Effective electron mass and band gap across a set of crystals that contain magnesium

Calculated with LDA in CP2K, the effective electron mass and band gap of 8 crystals that contain magnesium are collected in the table below. All calculations start from structures previously relaxed with PBEsol. Unlike the other columns, the mean atomic mass comes from the formula rather than from the calculations.

| crystal | mean atomic mass (u) | electron mass (mₑ) | band gap (eV) |
|---|---|---|---|
| MgScGaO4 (R3m) | 29 | 0.409 | 3.1 |
| Mg3SeS2 (P31m) | 36 | 0.216 | 2.7 |
| Mg6SeS5 (P3m1) | 32 | 0.225 | 2.4 |
| MgZnGeO4 (Imma) | 32 | 0.271 | 1.9 |
| Mg3CdO4 (Pm) | 31 | 0.274 | 1.6 |
| MgHgGeSnO6 (R3) | 51 | 0.201 | 1.2 |
| MgZn3HgS5 (R3m) | 58 | 0.129 | 0.8 |
| MgCr4CdSe8 (F-43m) | 70 | 0.200 | 0.4 |

Where the mean atomic mass is higher, the effective electron mass is usually smaller. Compare MgCr4CdSe8 and MgZn3HgS5. Although the mean atomic mass of MgCr4CdSe8 is higher (70 u against 58 u), its effective electron mass (0.200 mₑ) is larger than the 0.129 mₑ of MgZn3HgS5.

Of the entries, 4 contain oxygen, and their mean effective electron mass is 0.289 mₑ, compared with 0.193 mₑ for the remaining crystals. Among these crystals, MgScGaO4 has the largest effective electron mass, at 0.409 mₑ, while MgZn3HgS5 has the smallest, at 0.129 mₑ.